### Calculated maximum shift of a host atom, outward shift of the neighbours and defect formation energy for point defects in crystals that contain tellurium

This table holds the maximum shift of a host atom, outward shift of the neighbours and defect formation energy of 12 point defects in crystals that contain tellurium. The numbers come from PET-OMat-S calculations run in UPET.

```
crystal      crystal structure                                                       defect  max. shift of a host atom (Å)  mean outward shift of neighbours (Å)  defect formation energy (eV)
HfTe2                        –                          Hf vacancy, sheet, cell of 35 atoms                          0.097                                 0.015                           4.3
Mg4TeSeS2                 Cmmm                                 Se vacancy, cell of 31 atoms                          0.105                                −0.104                           3.9
Zn2BeHgTe4                  Pm                                 Be vacancy, cell of 31 atoms                          0.164                                 0.042                           1.3
PtSnTeSe2S                   –                          Te vacancy, sheet, cell of 35 atoms                          0.261                                 0.122                           1.6
In2TeSe                 P4/mmm                                 Te vacancy, cell of 31 atoms                          0.283                                −0.244                           1.0
MgZn2Cd3Te6               P3m1                   Zn vacancy (site 2 of 2), cell of 35 atoms                          0.314                                −0.056                           2.1
Zn3Cd2HgTe6               P3m1            Te-on-Zn antisite (site 1 of 3), cell of 36 atoms                          0.366                                 0.316                           2.2
Bi3SbTe3S3                   –   S vacancy (next to 4 Bi and 2 Sb), sheet, cell of 19 atoms                          0.450                                −0.104                           1.8
HfPtTe2Se2                   –                          Pt vacancy, sheet, cell of 35 atoms                          0.549                                 0.115                           2.0
SrLi3GaTe4               P-43m                          Ga-on-Te antisite, cell of 36 atoms                          0.872                                 0.489                           2.0
Zn2TeSe                   P3m1                   Te vacancy (site 2 of 2), cell of 31 atoms                          1.194                                −0.089                           2.8
MgHgTe2                    R3m  Hg-on-Te antisite (next to 1 Hg and 3 Mg), cell of 28 atoms                          1.893                                −0.011                           1.9
```

The outward shift of the neighbours spans from −0.244 Å for the Te vacancy in In2TeSe to 0.489 Å for the Ga-on-Te antisite in SrLi3GaTe4. Plot maximum shift of a host atom against outward shift of the neighbours for these crystals. The points show no clear pattern. We treat neutral defects only. The energies assume exchange of atoms with the pure elements.